This table collects r2SCAN+D3(BJ) results for the band gap, density, lattice parameter c and mean nearest-neighbour distance of 10 crystals of space group C2 that contain sulfur. I performed the calculations with the unnamed plane-wave code.

| crystal | band gap (eV) | density (g/cm³) | c (Å) | mean nearest-neighbour distance (Å) |
|---|---|---|---|---|
| AlPSe2S2 | 2.0 | 3.2 | 5.5802 | 2.145 |
| AlInS2O | 0.8 | 4.6 | 6.3027 | 2.153 |
| GaAg2BSe2S2 | 1.8 | 5.4 | 5.5610 | 2.167 |
| Al2In2S5O | 1.3 | 4.3 | 6.4142 | 2.246 |
| In2Cu2SeS3 | 0.3 | 5.1 | 5.5555 | 2.354 |
| In2Cu2Se3S | 0.2 | 5.6 | 5.7028 | 2.381 |
| BiTeS2 | 0.8 | 5.6 | 6.9475 | 2.576 |
| Hf3Te2Se2S2 | 0.5 | 6.9 | 6.5437 | 2.636 |
| ZrHf2Te2Se2S2 | 0.5 | 6.3 | 6.5233 | 2.641 |
| Zr2HfTe2Se2S2 | 0.4 | 5.7 | 6.5080 | 2.648 |

At the upper end of the density values lies Hf3Te2Se2S2 with 6.9 g/cm³. At the lower end lies AlPSe2S2 with 3.2 g/cm³. Crystals with a higher density tend to have a larger mean nearest-neighbour distance as well.

An exception is found for Hf3Te2Se2S2 and Zr2HfTe2Se2S2: the density of Hf3Te2Se2S2 is higher (6.9 g/cm³ against 5.7 g/cm³), yet its mean nearest-neighbour distance is smaller (2.636 Å against 2.648 Å). Averaged over the 3 crystals that contain aluminium, the density is 4.0 g/cm³. The remaining crystals average 5.8 g/cm³.